**On the volume per atom and density of crystals that contain nitrogen**

Calculations with GPAW at the PBE level furnish the volume per atom and density of the 12 crystals that contain nitrogen collected in the following table. It is usual for PBE to give slightly too large a volume, and therefore slightly too low a density.

| crystal | volume per atom (Å³) | density (g/cm³) |
|---|---|---|
| HfNb3N4 (Pm-3m) | 11.0 | 9.7 |
| Ta2CrN3 (Immm) | 10.2 | 12.3 |
| TaNbCN (Cm) | 11.2 | 11.1 |
| ScAlInN3 (P2_1) | 13.5 | 4.7 |
| In2AsN (P-4m2) | 22.0 | 6.0 |
| ZrHfTaN3 (P-3m1) | 11.5 | 11.9 |
| CsKINO8 (I-4m2) | 19.8 | 3.1 |
| Hf4Ti2C3N3 (Pm) | 11.5 | 10.7 |
| Zr4HfN5 (I4/m) | 12.0 | 8.5 |
| Nb2WCN2 (P3m1) | 10.8 | 10.5 |
| ZrNb2CN2 (Immm) | 11.4 | 7.7 |
| LuTiN2 (P4/mmm) | 11.5 | 9.0 |

Of the crystals in the table, Ta2CrN3 has the highest density, at 12.3 g/cm³, and CsKINO8 the lowest, at 3.1 g/cm³. Taken as a whole, the table shows the density decreasing as the volume per atom increases, albeit not in every case. Compare ZrHfTaN3 with HfNb3N4. With 11.5 Å³ against 11.0 Å³, ZrHfTaN3 has a larger volume per atom, yet its density of 11.9 g/cm³ is higher than the 9.7 g/cm³ of HfNb3N4. Although its atoms occupy more room, ZrHfTaN3 is denser than HfNb3N4. This follows entirely from the mean atomic mass, which is 82.1 u for ZrHfTaN3 but only 64.2 u for HfNb3N4. A similar departure is seen for TaNbCN relative to Nb2WCN2: with a volume per atom of 11.2 Å³ against 10.8 Å³, TaNbCN has the larger value, and yet its density is higher, 11.1 g/cm³ compared with 10.5 g/cm³ for Nb2WCN2. With a mean atomic mass of 75.0 u, against 68.3 u for Nb2WCN2, TaNbCN is the denser crystal, and this difference in mass accounts for the result despite the larger volume per atom of TaNbCN. Although the volume per atom of ZrHfTaN3, 11.5 Å³, is close to that of ZrNb2CN2, 11.4 Å³, their densities differ markedly, at 11.9 g/cm³ and 7.7 g/cm³. The 3 crystals that contain tantalum have a mean density of 11.8 g/cm³, the remainder one of 7.8 g/cm³.